Numerical results for crystals of space group P3m1: Debye temperature and bulk modulus

Listed below are 10 crystals of space group P3m1 with their Debye temperature and bulk modulus, calculated in UPET 0.3.1 at the PET-OMat-S level.

```
crystal,elastic Debye temperature (K),bulk modulus (GPa)
Ga2In2BiAs3,190,43
InSbAsN,166,60
ZrGeSnC,287,85
NiAuSnSb,220,91
InNi3AgBi,207,106
InNi3AuBi,188,116
Sc3Ga5N8,531,149
Ni2Ru2SiGe,361,215
ZrNbCN,605,244
WPN,522,247
```

Crystals with a higher Debye temperature tend to have a higher bulk modulus. The tendency does not hold for ZrGeSnC compared with InNi3AuBi. Although the Debye temperature of ZrGeSnC is higher, at 287 K against 188 K, its bulk modulus of 85 GPa is lower than the 116 GPa of InNi3AuBi.